# Overview of band gap, volume per atom and formation energy in crystals of space group Cm that contain nitrogen

The following 12 crystals of space group Cm that contain nitrogen were calculated with PBE in VASP. The table gives their band gap, volume per atom and formation energy. The band gaps here come from PBE, which usually gives smaller values than measurement.

```
crystal	band gap (eV)	volume per atom (Å³)	formation energy (eV/atom)
Ta5WC2N4	0.0	11.649	-0.839
YSc2In3N6	1.4	12.844	-0.733
Al2Ga2PN3	0.0	13.418	-0.569
Al2B3P2N3	0.7	10.210	-0.558
Al3Ga3As2N4	0.0	14.585	-0.437
ScGa3In2N6	1.0	13.630	-0.422
Al4Ga4As5PN2	0.4	19.413	-0.418
Ga2B2PN3	1.0	10.381	-0.330
Ge4SN4O	2.3	15.039	-0.304
Al2Ga3InAs4N2	0.0	19.508	-0.277
Al2In3As3N2	0.0	20.425	-0.231
GaIn2SbN4	0.0	15.536	0.212
```

Crystals with a larger volume per atom tend to have a higher formation energy as well, though not without exception. Compare Al2Ga2PN3 and Ga2B2PN3: the volume per atom is 13.418 Å³ for Al2Ga2PN3 and 10.381 Å³ for Ga2B2PN3, so Al2Ga2PN3 has the larger volume per atom. Its formation energy is nevertheless lower, at -0.569 eV/atom against -0.330 eV/atom. Al2In3As3N2 shows the largest volume per atom in the table (20.425 Å³). The smallest volume per atom belongs to Al2B3P2N3 (10.210 Å³). Of the crystals listed, 4 contain arsenic. Their mean volume per atom is 18.483 Å³, while the others average 12.838 Å³.